Listed below are the formation energy and mean nearest-neighbour distance of 13 crystals that contain silicon. All values were obtained from calculations with PBE in the unnamed plane-wave code.

| crystal | formation energy (eV/atom) | mean nearest-neighbour distance (Å) |
|---|---|---|
| LuNbSi2O8 (I-4m2) | -2.8641 | 1.7267 |
| YScSi2O7 (C2) | -3.1886 | 1.7394 |
| HfSiN2O (P2_1) | -1.7664 | 1.7518 |
| Zn4SiGeO8 (I-4) | -1.7630 | 1.7922 |
| CrCoSi2 (P2_1) | -0.4051 | 2.3053 |
| Si2Sn2Se7S (P1) | -0.3961 | 2.3102 |
| FeCoSi4 (R-3m) | -0.3636 | 2.3262 |
| CoWSi4 (P4/mmm) | -0.2059 | 2.3581 |
| CoPdRu2Si2 (P-6m2) | -0.2573 | 2.4248 |
| Pt6Si5Ge (Pm) | -0.5660 | 2.4569 |
| PtIr3Si2Ge2 (Amm2) | -0.3158 | 2.5074 |
| NbVSi2 (Pmmm) | -0.2961 | 2.5546 |
| Hf3Ti2Ta3Si8 (Pmm2) | -0.3752 | 2.6190 |

For most entries, a higher formation energy is accompanied by a larger mean nearest-neighbour distance. This does not hold for CoWSi4 and Hf3Ti2Ta3Si8. The formation energy of CoWSi4 is higher (-0.2059 eV/atom against -0.3752 eV/atom), but its mean nearest-neighbour distance is smaller (2.3581 Å against 2.6190 Å).

FeCoSi4 and Pt6Si5Ge constitute a further counterexample. The higher formation energy is obtained for FeCoSi4, at -0.3636 eV/atom compared with -0.5660 eV/atom for Pt6Si5Ge. Nevertheless, the mean nearest-neighbour distance of FeCoSi4 (2.3262 Å) is smaller than the 2.4569 Å calculated for Pt6Si5Ge. Taken together, the 4 crystals that contain oxygen give a mean formation energy of -2.3955 eV/atom, the remaining ones a mean of -0.3535 eV/atom.